Calculated volume per atom, band gap and density of crystals that contain indium

For 9 crystals that contain indium, the volume per atom, band gap and density were calculated with PBE. The calculations were performed with ABINIT, and the results are collected in the table. Unlike the other columns, the mean atomic mass is not obtained from the calculations but from the formula of each crystal.

| crystal | structure | volume per atom (Å³) | band gap (eV) | density (g/cm³) | mean atomic mass (u) |
|---|---|---|---|---|---|
| InCd | Cmmm | 25.375 | 0.000 | 7.435 | 113.6 |
| Zr3InN4 | Pm-3m | 12.565 | 0.000 | 7.343 | 55.6 |
| Ga2In2AsN3 | Pm | 16.501 | 0.000 | 6.114 | 60.8 |
| Sc3InN4 | Pmmm | 11.895 | 0.740 | 5.335 | 38.2 |
| In2AsP | P3m1 | 28.075 | 0.000 | 4.961 | 83.9 |
| In3SbP2 | P3m1 | 29.706 | 0.000 | 4.921 | 88.0 |
| GaIn3As2P2 | P-4m2 | 26.563 | 0.000 | 4.891 | 78.2 |
| Al3Ga2InSb6 | P31m | 31.040 | 0.195 | 4.751 | 88.8 |
| Al2GaInP4 | Cm | 22.191 | 1.257 | 3.390 | 45.3 |

The volume per atom ranges from 11.895 Å³ for Sc3InN4 to 31.040 Å³ for Al3Ga2InSb6. In general, a higher mean atomic mass is accompanied by a larger volume per atom. One deviation from the trend is found when InCd is compared with In2AsP: with a higher mean atomic mass (113.6 u against 83.9 u), InCd nevertheless has a volume per atom that is smaller (25.375 Å³ against 28.075 Å³).

Band gaps from PBE tend to be smaller than measured band gaps.